# Calculated mean nearest-neighbour distance, formation energy and density of crystals of space group Fmmm

For 10 crystals of space group Fmmm, the mean nearest-neighbour distance, formation energy and density were calculated with PBE using VASP 6.6.1, and the results are collected in the table below. The column for the mean atomic mass is derived from the formula of each crystal rather than from the calculations.

```
crystal	mean nearest-neighbour distance (Å)	mean atomic mass (u)	formation energy (eV/atom)	density (g/cm³)
SiGeO4	1.66	27	-2.15	2.31
Ta2Al9W	2.71	66	-0.25	6.96
W3Mo2Si10	2.61	68	-0.40	8.31
CaSbBr	2.94	81	-1.12	4.46
Zr3TaSi2Ge2	2.72	82	-0.45	7.49
ZnCuSn	2.69	83	0.04	7.23
NbReB	2.39	97	-0.38	12.78
AgMo4	2.72	98	0.19	10.10
W3Mo2	2.74	149	0.00	15.40
NbW2	2.75	154	-0.06	15.29
```

The highest formation energy in the table belongs to AgMo4, at 0.19 eV/atom, while the lowest is that of SiGeO4, at -2.15 eV/atom. Crystals with a higher mean atomic mass tend to have a higher formation energy as well, although the relation is not strict. Compared with Ta2Al9W, Zr3TaSi2Ge2 has the higher mean atomic mass (82 u against 66 u) and nevertheless the lower formation energy (-0.45 eV/atom against -0.25 eV/atom), contrary to the tendency. Among the 3 crystals that contain silicon, the formation energy averages -1.00 eV/atom, whereas the remaining crystals average -0.23 eV/atom.